## Summary of Poisson's ratio, Young's modulus, density and bulk modulus for crystals that contain tin

Calculated values of Poisson's ratio, Young's modulus, density and bulk modulus are given below for 12 crystals that contain tin. All calculations used MACE-MPA-0 and were run in MACE.

```
crystal,structure,Poisson's ratio,Young's modulus (GPa),density (g/cm³),bulk modulus (GPa)
HfSnS4,I-4,0.1851,11.14,3.66,5.9
Si5Ge2Sn2C,Cm,0.3013,81.07,4.19,68.0
Si2SnN4,Pm,0.3010,172.15,4.41,144.2
MgSn3Se4,Pm-3m,0.3175,52.03,5.51,47.5
GeSnTeSe,R3m,0.2938,35.12,5.77,28.4
Ge2SnN4,I-42d,0.3228,174.32,5.88,163.9
HfSn3Se8,Cmmm,0.3972,24.90,6.02,40.4
Zn2Cd2Ge3SnO12,R3,0.3318,85.44,6.35,84.7
SnPb2Te4,Ama2,0.3726,11.71,6.57,15.3
Be2GeSnBi4,I-4,0.3659,34.30,7.33,42.6
SnPb5O8,P4_22_12,0.3461,41.24,7.95,44.7
CuAg2Sn,I-4m2,0.4132,38.17,9.27,73.3
```

The highest density belongs to CuAg2Sn (9.27 g/cm³) and the lowest to HfSnS4 (3.66 g/cm³). There is a general tendency for the density to be higher where the Poisson's ratio is higher. This does not hold for every pair. HfSn3Se8 has the higher Poisson's ratio (0.3972 against 0.3461 for SnPb5O8), yet its density is lower: 6.02 g/cm³ against 7.95 g/cm³.